For 13 crystals of two elements, the table gives the volumes per atom, as calculated with r2SCAN in VASP. The column of mean atomic mass is derived from the formula alone.

<table>
<tr><th>crystal</th><th>structure</th><th>mean atomic mass (u)</th><th>volume per atom (Å³)</th></tr>
<tr><td>CdTe</td><td>NiAs type</td><td>120.0</td><td>28.5</td></tr>
<tr><td>DyAs</td><td>rock salt</td><td>118.7</td><td>24.7</td></tr>
<tr><td>BaCu</td><td>rock salt</td><td>100.4</td><td>36.2</td></tr>
<tr><td>AgCl</td><td>NiAs type</td><td>71.7</td><td>21.5</td></tr>
<tr><td>As2S</td><td>I4_1/amd</td><td>60.6</td><td>20.0</td></tr>
<tr><td>ZrC</td><td>NiAs type</td><td>51.6</td><td>13.1</td></tr>
<tr><td>GaP</td><td>zinc blende</td><td>50.3</td><td>20.2</td></tr>
<tr><td>GaP</td><td>NiAs type</td><td>50.3</td><td>16.9</td></tr>
<tr><td>SnO2</td><td>I4_1/amd</td><td>50.2</td><td>13.7</td></tr>
<tr><td>Ti3Al</td><td>P-6m2</td><td>42.6</td><td>17.1</td></tr>
<tr><td>KF</td><td>rock salt</td><td>29.0</td><td>18.8</td></tr>
<tr><td>SiO2</td><td>P4_2/nmc</td><td>20.0</td><td>10.8</td></tr>
<tr><td>MgB2</td><td>P6/mmm</td><td>15.3</td><td>9.5</td></tr>
</table>

Volume per atom: maximum 36.2 Å³ (BaCu), minimum 9.5 Å³ (MgB2). The mean atomic mass tends to be higher where the volume per atom is larger. KF and ZrC go against this. KF has the larger volume per atom (18.8 Å³ against 13.1 Å³), yet its mean atomic mass is lower: 29.0 u against 51.6 u.